## Calculated densities of states near the Fermi level of crystals that contain mercury

For 9 crystals that contain mercury, the densities of states near the Fermi level listed here come from calculations with LDA, carried out in GPAW. The structures themselves were not optimized in this step but had already been relaxed with PBE. The mean atomic mass listed in the table is not a result of the calculations. It follows directly from the chemical formula.

| crystal | structure | DOS within 0.2 eV of the Fermi level (states/eV per atom) | mean atomic mass (u) |
|---|---|---|---|
| Zn2HgAsP | P4mm | 0.425 | 87.4 |
| MgHg2N2 | I4/mcm | 0.741 | 90.7 |
| MgHg2N2 | P-3m1 | 0.465 | 90.7 |
| Zn2NiHg | P4/mmm | 0.366 | 97.5 |
| Cu2Hg | CdI2 type | 0.304 | 109.2 |
| ZnHg3Se2S2 | I4/mmm | 0.376 | 111.2 |
| Ca2Hg3Si | R-3m | 0.513 | 118.3 |
| HgSnSe2 | R-3m | 0.395 | 119.3 |
| Hg4As2S | P4/mmm | 0.472 | 140.6 |

Knowing the density of states near the Fermi level of a crystal here says little about its mean atomic mass, as the two do not follow each other in any clear way. A near tie in density of states near the Fermi level (0.465 states/eV per atom for MgHg2N2 (P-3m1), 0.472 states/eV per atom for Hg4As2S) does not carry over to the mean atomic mass, which is 90.7 u for MgHg2N2 (P-3m1) and 140.6 u for Hg4As2S.